### Films with (0001) faces: calculated mean nearest-neighbour distance, surface energy, electron affinity and band gap

The values below are mean nearest-neighbour distance, surface energy, electron affinity and band gap of 7 films with (0001) faces, computed with PBE as implemented in Quantum ESPRESSO.

```
crystal	crystal structure	film	mean nearest-neighbour distance (Å)	surface energy (J/m²)	electron affinity (eV)	band gap (eV)
LaI3(0001)	P6_3/m	9.2 Å	3.23	0.21	3.8	2.1
Na3Sb(0001)	P6_3/mmc	9.5 Å	3.11	0.26	2.3	0.6
Y2O3(0001)	P-3m1	5.9 Å	2.29	0.71	2.5	3.8
ScInO3(0001)	R-3	14.5 Å	2.08	1.06	3.3	2.8
Sn3N4(0001)	P6_3/m	6.9 Å	2.02	1.48	5.5	0.3
Cu3AgO2(0001)	R-3m	9.2 Å	1.93	0.18	4.4	0.9
GeO2(0001)	P3_221	7.7 Å	1.77	0.82	5.6	2.6
```

In this table, band gap and electron affinity show no clear relation.